Calculated formation energy and lattice parameter b for a set of crystals of space group Pmm2 that contain chlorine

The table below lists the formation energy and lattice parameter b of 6 crystals of space group Pmm2 that contain chlorine. All values were calculated with SevenNet-0+D3(BJ) in SevenNet 0.13.0.

```
crystal    formation energy (eV/atom)  b (Å)
CuAuICl                        −0.183  3.798
TiSnN2Cl2                      −0.995  4.036
In2BrClO2                      −1.480  4.100
Ti2BrN2Cl                      −1.629  3.923
ZrTiN2Cl2                      −1.734  4.012
HfTiN2Cl2                      −1.817  4.004
```

The values of the formation energy span the interval between −1.817 eV/atom, found for HfTiN2Cl2, and −0.183 eV/atom, found for CuAuICl. The formation energy does not follow the lattice parameter b in any recognizable way across the crystals listed.